A comparison of change in volume per atom and distance to the site's neighbours in iodine-doped crystals that contain sulfur

Calculations with r2SCAN in the unnamed code provided the change in volume per atom and distance to the site's neighbours of 12 iodine-doped crystals that contain sulfur, which are presented in the following table.

| crystal | crystal structure | defect | change in volume (%) | mean distance to neighbours (Å) |
|---|---|---|---|---|
| Y4Te4SeS | Imm2 | I-doped, cell of 30 atoms | 0.15 | 3.31 |
| InS | Pnnm | I-doped, cell of 32 atoms | 0.99 | 3.05 |
| SnS2 | Fd-3m | I-doped, cell of 48 atoms | 1.35 | 3.02 |
| Pb4TeS3 | Amm2 | I-doped, cell of 32 atoms | 1.85 | 3.32 |
| CdS | wurtzite | I-doped, cell of 48 atoms | 2.45 | 3.00 |
| CaLa2S4 | I-42d | I-doped, cell of 28 atoms | 2.60 | 3.28 |
| TaSnS2 | P6_3/mmc | I-doped, cell of 32 atoms | 2.60 | 2.78 |
| V5S4 | I4/m | I-doped, cell of 27 atoms | 2.95 | 2.67 |
| ZnHg3Se2S2 | Pmm2 | I-doped, cell of 32 atoms | 3.34 | 3.08 |
| ThS2 | Pnma | I-doped, cell of 24 atoms | 3.36 | 3.31 |
| NaCrS2 | R-3m | I-doped, cell of 28 atoms | 4.02 | 2.82 |
| In2S3 | R-3c | I-doped, cell of 30 atoms | 4.60 | 3.15 |

Within this set, the distance to the site's neighbours offers no reliable guide to the change in volume per atom. With a distance to the site's neighbours of 3.32 Å, I-doped Pb4TeS3 stands at the top of the set. I-doped V5S4 stands at the bottom, with 2.67 Å.